# Crystals that contain tin with their computed densities of states near the Fermi level

Listed are 10 crystals that contain tin together with their densities of states near the Fermi level. The numbers come from calculations with r2SCAN, run in VASP. The geometries used here come from an earlier relaxation with PBEsol, not with the method that produced the tabulated values. The mean atomic mass in the table is taken from the formula, not from the calculations.

| crystal | structure | DOS within 0.2 eV of the Fermi level (states/eV per atom) | mean atomic mass (u) |
|---|---|---|---|
| HoAuSn | half-Heusler | 1.94 | 160.2 |
| FeNi2Sn3 | Cmmm | 0.54 | 88.2 |
| CoNi3Sn4 | P2/m | 0.52 | 88.7 |
| Ti4Ge2SnC3 | P3m1 | 0.46 | 49.1 |
| CaLiSn2 | F-43m | 0.44 | 71.1 |
| Sr2RuSnO6 | Fm-3m | 0.42 | 49.1 |
| CuAg2PtSn2 | Immm | 0.34 | 118.6 |
| Cu2AgSn | P-6m2 | 0.34 | 88.4 |
| CuAg2Sn | Pm | 0.26 | 99.5 |
| GeSnPb2 | R3m | 0.18 | 151.4 |

The density of states near the Fermi level spans a range from 0.18 states/eV per atom for GeSnPb2 up to 1.94 states/eV per atom for HoAuSn, which mark the lowest and highest values in the set. Within this table, the density of states near the Fermi level and the mean atomic mass look unrelated.

Whether a crystal in this list can be made is a separate question that such calculations do not answer, and some exist only on paper.